## Computed density, band gap and elastic constant C12 for crystals of space group R3

For 10 crystals of space group R3, the table lists the density, band gap and elastic constant C12 as computed with PBE. I ran all calculations in the unnamed plane-wave code.

```
crystal     density (g/cm³)  band gap (eV)  C12 (GPa)
Ga3InO6               6.462          1.876     152.54
Li2TaPO6              5.875          3.584      53.97
AlGa3O6               5.674          3.044     159.77
AlGaIn2Se6            5.511          0.000      55.07
Al3InO6               4.978          3.518     151.02
Ga7Sb3P4              4.764          0.605      34.06
Al3GaO6               4.515          4.554     153.65
Sc2AlGaO6             4.462          4.539     159.11
Ge3Sn3P8              4.230          0.158      21.70
ScAl3O6               3.889          5.135     160.62
```

I observe a tendency for the elastic constant C12 to increase along with the band gap, with some exceptions. An exception is found for Li2TaPO6 and Ga3InO6: the band gap of Li2TaPO6 is larger (3.584 eV against 1.876 eV), yet its elastic constant C12 is lower (53.97 GPa against 152.54 GPa). The elastic constant C12 ranges from 21.70 GPa for Ge3Sn3P8 to 160.62 GPa for ScAl3O6. I find a mean elastic constant C12 of 36.58 GPa for the 3 crystals that contain phosphorus, and of 141.68 GPa for all others. A nearly identical band gap (3.584 eV for Li2TaPO6, 3.518 eV for Al3InO6) does not imply a similar elastic constant C12: the values are 53.97 GPa and 151.02 GPa.